We calculate the outward shift of the neighbours and defect formation energy of 12 point defects in crystals that contain ruthenium with PBEsol, using Quantum ESPRESSO 7.5, and collect the values in the table below.

| crystal | crystal structure | defect | mean outward shift of neighbours (Å) | defect formation energy (eV) |
|---|---|---|---|---|
| TiRuO4 | P-42_1m | O vacancy (next to 1 Ru and 2 Ti), cell of 23 atoms | 0.2 | 3.15 |
| AlRu | P4/mmm | Ru-on-Al antisite, −2.4% biaxial strain in the (001) plane, cell of 32 atoms | 0.0 | 3.63 |
| Zr4Ru2N | Fd-3m | Zr vacancy (6-fold site), cell of 27 atoms | −0.1 | 3.10 |
| LaRu2Si2 | I4/mmm | Si-on-Ru antisite, cell of 25 atoms | 0.1 | 1.67 |
| Pd3Ru | P6_3/mmc | Pd-on-Ru antisite, cell of 24 atoms | 0.0 | −1.27 |
| ScRu | R-3m | Sc-on-Ru antisite, +2% biaxial strain in the (111) plane, cell of 32 atoms | 0.1 | −0.75 |
| Ru | fcc | Ru vacancy, cell of 26 atoms | 0.0 | 2.78 |
| Ba3CaRu2O9 | P-3m1 | Ba vacancy (site 1 of 2), cell of 29 atoms | 0.0 | 6.60 |
| RuSi | P2_13 | Ru vacancy, cell of 31 atoms | −0.1 | 0.25 |
| AlCuRu | Fmmm | Ru-on-Cu antisite, cell of 24 atoms | 0.0 | 0.56 |
| HgRu2Si | P4/mmm | Ru-on-Si antisite, cell of 32 atoms | 0.1 | 3.14 |
| TiAlIrRu | Cmm2 | Ir-on-Ru antisite, +3.6% biaxial strain in the (110) plane, cell of 32 atoms | 0.0 | −0.07 |

Sorting by outward shift of the neighbours leaves the defect formation energy without a recognizable pattern. The Ba vacancy in Ba3CaRu2O9 has the highest defect formation energy in the table, at 6.60 eV, and the Pd-on-Ru antisite in Pd3Ru the lowest, at −1.27 eV. The defect energies refer to neutral defects, with atoms exchanged with the pure elements.